Table 1 gives calculated values of lattice parameter a, density and shear modulus for 7 crystals of space group Pm that contain rhodium. The calculations used MACE-MPA-0 and were run in MACE 0.3.16. The mean atomic mass is not a calculated result. It follows directly from the chemical formula.

| crystal | a (Å) | density (g/cm³) | mean atomic mass (u) | shear modulus (GPa) |
|---|---|---|---|---|
| Mn2Rh2SbAs3 | 6.2970 | 8.36 | 83 | 48 |
| Mn2In3Rh2Sb | 5.5974 | 8.80 | 98 | 30 |
| Mn2Rh2Bi3Sb | 5.4639 | 10.06 | 133 | 33 |
| Mn2Rh2Pb3Sb | 5.3308 | 9.85 | 132 | 22 |
| Al10Ni3PtRh | 5.0306 | 5.11 | 50 | 57 |
| Al10Co3PtRh | 5.0022 | 5.22 | 50 | 67 |
| Cu3AgRh2 | 4.6634 | 10.08 | 84 | 55 |

Where the mean atomic mass is higher, the shear modulus is usually lower. The trend does not hold for Mn2Rh2Bi3Sb relative to Mn2In3Rh2Sb. The mean atomic mass is higher for Mn2Rh2Bi3Sb (133 u) than for Mn2In3Rh2Sb (98 u). The shear modulus of Mn2Rh2Bi3Sb (33 GPa) is nonetheless higher than that of Mn2In3Rh2Sb (30 GPa). Of the crystals listed, Al10Co3PtRh has the highest shear modulus, at 67 GPa. The lowest shear modulus belongs to Mn2Rh2Pb3Sb, at 22 GPa. The mean shear modulus is 33 GPa over the 4 crystals that contain antimony. Over all other crystals it is 60 GPa. Not every crystal considered here is known to be producible. Calculations of this type cannot decide that question, and some of the crystals exist only in theory.